In this example, 11 films with (110) faces are compared. Their work function and density of states near the Fermi level were calculated with rev-vdW-DF2, using CP2K. The structures were not relaxed in these calculations. They had already been relaxed with PBEsol.

```json
[
  {"crystal": "TiNbSi2Ge2(110)", "crystal structure": "F222", "film": "4.2 Å", "work function (eV)": 4.72, "DOS within 0.2 eV of the Fermi level (states/eV per atom)": 0.48},
  {"crystal": "Hf4NbC5(110)", "crystal structure": "I4/mmm", "film": "6.9 Å", "work function (eV)": 4.11, "DOS within 0.2 eV of the Fermi level (states/eV per atom)": 0.15},
  {"crystal": "TiAl2Cu(110)", "crystal structure": "P4/mmm", "film": "8.1 Å", "work function (eV)": 4.38, "DOS within 0.2 eV of the Fermi level (states/eV per atom)": 0.57},
  {"crystal": "Ti2FeRu(110)", "crystal structure": "–", "film": "8 Å, Ru at the surface", "work function (eV)": 4.98, "DOS within 0.2 eV of the Fermi level (states/eV per atom)": 0.74},
  {"crystal": "YRh(110)", "crystal structure": "CsCl type", "film": "14.4 Å", "work function (eV)": 3.83, "DOS within 0.2 eV of the Fermi level (states/eV per atom)": 0.65},
  {"crystal": "TiWSi2Ge2(110)", "crystal structure": "F222", "film": "6.2 Å", "work function (eV)": 4.44, "DOS within 0.2 eV of the Fermi level (states/eV per atom)": 0.58},
  {"crystal": "Hf3TiAl4(110)", "crystal structure": "–", "film": "12 Å, Ti at the surface", "work function (eV)": 3.71, "DOS within 0.2 eV of the Fermi level (states/eV per atom)": 1.03},
  {"crystal": "TiFe(110)", "crystal structure": "–", "film": "8 Å, Fe at the surface", "work function (eV)": 4.65, "DOS within 0.2 eV of the Fermi level (states/eV per atom)": 0.91},
  {"crystal": "LiGa4CdIr2(110)", "crystal structure": "–", "film": "8 Å, Cd at the surface", "work function (eV)": 4.36, "DOS within 0.2 eV of the Fermi level (states/eV per atom)": 0.43},
  {"crystal": "ScTaB2(110)", "crystal structure": "Pmn2_1", "film": "8.4 Å", "work function (eV)": 3.98, "DOS within 0.2 eV of the Fermi level (states/eV per atom)": 0.52},
  {"crystal": "LiGa2Ir(110)", "crystal structure": "–", "film": "8 Å, Li at the surface", "work function (eV)": 4.23, "DOS within 0.2 eV of the Fermi level (states/eV per atom)": 0.40}
]
```

In this table, work function and density of states near the Fermi level are not related in any clear way. The 6 crystals that contain titanium have a mean work function of 4.48 eV. For the others, a mean of 4.10 eV is found. The smallest work function in this set, 3.71 eV, belongs to Hf3TiAl4(110), and the largest work function, 4.98 eV, belongs to Ti2FeRu(110).